Effective electron mass, volume per atom, effective hole mass and band gap in a set of crystals that contain bromine

Each row is one of 17 crystals that contain bromine. The effective electron mass, volume per atom, effective hole mass and band gap come from calculations with PBE. The program was VASP.

| crystal | structure | electron mass (mₑ) | volume per atom (Å³) | hole mass (mₑ) | band gap (eV) |
|---|---|---|---|---|---|
| CsRb5Br2O2 | I4/mmm | 0.31 | 35.7 | 0.866 | 0.32 |
| K2CuBiBr6 | Fm-3m | 0.28 | 33.7 | 0.415 | 0.62 |
| Cs2Sn2Br3Cl3 | Pmmm | 0.13 | 38.2 | 0.082 | 0.64 |
| Cu3I2Br | Cc | 0.15 | 26.5 | 0.457 | 0.89 |
| K6IBrO2 | P4/mmm | 0.33 | 30.3 | 1.281 | 0.94 |
| K2SnPbBr6 | P4/mmm | 0.18 | 41.6 | 0.112 | 1.04 |
| LiInBr2 | P4/mmm | 0.33 | 27.0 | 0.780 | 1.21 |
| K2CuBr2Cl | P3m1 | 0.38 | 28.9 | 2.231 | 1.30 |
| LaSeBr | Pnma | 1.32 | 28.1 | 0.594 | 1.59 |
| CsPbBr3 | cubic perovskite | 0.22 | 42.9 | 0.176 | 1.76 |
| Na6IBrO2 | P4/mmm | 0.29 | 20.4 | 1.357 | 1.90 |
| ScAlBr6 | R-3 | 1.11 | 28.1 | 0.618 | 2.06 |
| CsRbTeBr6 | F-43m | 0.48 | 39.1 | 1.968 | 2.11 |
| Rb3Na2Br5 | I4/mmm | 0.39 | 37.7 | 1.739 | 3.80 |
| CsKBr2 | R-3m | 0.39 | 43.8 | 1.488 | 4.22 |
| Na2BrF | P4/mmm | 0.42 | 21.5 | 1.605 | 4.47 |
| Li4BrCl3 | R-3m | 0.45 | 18.0 | 0.892 | 5.07 |

The largest volume per atom belongs to CsKBr2, with 43.8 Å³. The smallest volume per atom belongs to Li4BrCl3, with 18.0 Å³. There is no clear link between volume per atom and effective electron mass in this table. Split the table in two. The 5 crystals that contain caesium have a mean volume per atom of 39.9 Å³. The others have a mean of 28.5 Å³. Expect PBE band gaps to be smaller than measured ones, as a rule.